## Computed mean nearest-neighbour distance, band gap and density for crystals that contain tellurium

This table covers 6 crystals that contain tellurium. Its columns give the mean nearest-neighbour distance, band gap and density, computed with r2SCAN using VASP.

\begin{tabular}{lrrr}
\hline
crystal & mean nearest-neighbour distance (Å) & band gap (eV) & density (g/cm³) \\
\hline
In2GeTe4 (I-4m2) & 2.92 & 0.000 & 6.294 \\
CoNiTe2 (P-3m1) & 2.61 & 0.000 & 8.720 \\
InGe2SbTe5 (Cm) & 2.79 & 0.246 & 5.905 \\
Na3TeF (Pm-3m) & 2.52 & 3.087 & 3.541 \\
In8Te6SeS (Cmm2) & 2.91 & 0.228 & 5.811 \\
InMo3Te3 (P6\_3/m) & 2.86 & 0.000 & 7.097 \\
\hline
\end{tabular}

Put the band gap next to the density. Where the band gap is larger, the density is mostly lower. Compare InGe2SbTe5 with In8Te6SeS. The band gap is 0.246 eV for InGe2SbTe5 and 0.228 eV for In8Te6SeS. The density is 5.905 g/cm³ for InGe2SbTe5 and 5.811 g/cm³ for In8Te6SeS. So here the trend breaks, since the density of InGe2SbTe5 is higher.